Calculated mean nearest-neighbour distance and shear modulus of elemental crystals

We calculated the mean nearest-neighbour distance and shear modulus of 11 elemental crystals. The method was r2SCAN+D4, and the program was VASP.

```
crystal     mean nearest-neighbour distance (Å)  shear modulus (GPa)
K (fcc)                                    4.75                 1.22
K (bcc)                                    4.60                 1.30
Ba (bcc)                                   4.38                 6.23
Ca (fcc)                                   3.93                 9.70
Mg (fcc)                                   3.17                16.16
Bi (Pm-3m)                                 3.24                20.51
Sb (bcc)                                   3.25                27.01
Sb (Pm-3m)                                 3.07                27.87
Si (Pm-3m)                                 2.52                31.99
As (Pm-3m)                                 2.69                46.05
Al (fcc)                                   2.81                48.49
```

Al has the highest shear modulus in the table, 48.49 GPa. K (fcc) has the lowest, 1.22 GPa. The table shows a trend. When the shear modulus is higher, the mean nearest-neighbour distance is mostly smaller.

Mg and Sb (bcc) are a counterexample. With 27.01 GPa against 16.16 GPa, Sb (bcc) has the higher shear modulus. But its mean nearest-neighbour distance is larger: 3.25 Å, against 3.17 Å for Mg. Compare Al with Si as well. Their shear moduli are 48.49 GPa and 31.99 GPa, so the shear modulus of Al is higher. Their mean nearest-neighbour distances are 2.81 Å and 2.52 Å. The mean nearest-neighbour distance of Al is thus larger, which again goes against the trend.